Crystals of space group Pmm2 that contain phosphorus: calculated estimated Vickers hardness, density, longitudinal speed of sound and lattice parameter a

Calculations with MACE-MPA-0 in MACE give the estimated Vickers hardness, density, longitudinal speed of sound and lattice parameter a listed below for 14 crystals of space group Pmm2 that contain phosphorus.

```
crystal,estimated Vickers hardness (GPa),density (g/cm³),longitudinal speed of sound (km/s),a (Å)
Ga2In2SbAs2P,3.9,5.1,4.14,4.24
In3As2P,3.5,5.1,4.19,4.33
Ga3InSbAs2P,4.3,5.0,4.36,4.17
GaInSbP,3.6,5.0,4.11,4.20
Ga4SbAs2P,4.9,5.0,4.59,4.08
B4SbAsP2,10.0,4.5,7.35,3.34
Al2In2SbAs2P,4.1,4.5,4.66,4.21
AlInSbP,3.9,4.4,4.63,4.21
Al3InSbAs2P,4.4,4.1,5.12,4.14
Al3In3AsP5,5.5,3.8,5.86,4.06
Al4SbAs2P,5.2,3.6,5.86,4.07
Al3SbAsP,5.2,3.5,5.82,4.07
Al3BAs2P2,6.0,3.2,6.73,3.76
Al3B3AsP5,6.2,2.9,6.75,3.50
```

The highest longitudinal speed of sound in the table belongs to B4SbAsP2, at 7.35 km/s, and the lowest to GaInSbP, at 4.11 km/s. The estimated Vickers hardness broadly follows the longitudinal speed of sound: where the longitudinal speed of sound is higher, the estimated Vickers hardness is mostly higher too. One exception concerns Al2In2SbAs2P and Ga4SbAs2P. The longitudinal speed of sound is higher for Al2In2SbAs2P (4.66 km/s) than for Ga4SbAs2P (4.59 km/s), while the estimated Vickers hardness of Al2In2SbAs2P, at 4.1 GPa, is lower than that of Ga4SbAs2P, at 4.9 GPa. The tendency is also not followed by AlInSbP relative to Ga3InSbAs2P. At 4.63 km/s, the longitudinal speed of sound of AlInSbP is higher than that of Ga3InSbAs2P (4.36 km/s), whereas the estimated Vickers hardness of AlInSbP, at 3.9 GPa, is lower than that of Ga3InSbAs2P, at 4.3 GPa. The 3 crystals that contain boron have a mean longitudinal speed of sound of 6.94 km/s, while the others have a mean of 4.85 km/s.